Calculated band gap, effective hole mass and effective electron mass of crystals that contain selenium

Using SIESTA, revPBE calculations were carried out for 8 crystals that contain selenium. The table holds their calculated band gap, effective hole mass and effective electron mass. The calculations used structures relaxed beforehand with PBEsol. The mean atomic masses were derived from the formulas alone.

| crystal | structure | band gap (eV) | hole mass (mₑ) | electron mass (mₑ) | mean atomic mass (u) |
|---|---|---|---|---|---|
| GeSe2 | I-42d | 1.62 | 0.430 | 0.6 | 76.9 |
| KY3TeSeS3 | P-6 | 1.21 | 0.773 | 0.7 | 67.6 |
| Zn2Cd2Te2SeS | P3m1 | 0.97 | 0.254 | 0.1 | 90.2 |
| La8Te3Se3N4 | Pm | 0.74 | 0.837 | 0.7 | 99.3 |
| La8Se3S3N4 | Pm | 1.05 | 1.044 | 0.9 | 83.4 |
| Zn2Be2Te2SeS | P3m1 | 1.37 | 0.313 | 0.3 | 64.4 |
| Zn2Pb2Te2SeS | P3m1 | 0.74 | 0.496 | 0.3 | 113.9 |
| Pb4TeSe2S | P4mm | 0.44 | 0.207 | 0.7 | 143.3 |

Of all entries, GeSe2 gave the largest band gap (1.62 eV) and Pb4TeSe2S the smallest (0.44 eV). The mean atomic mass mostly fell as the band gap rose across the table. Against this, GeSe2 had a larger band gap than KY3TeSeS3 (1.62 eV and 1.21 eV), while its mean atomic mass was higher (76.9 u and 67.6 u).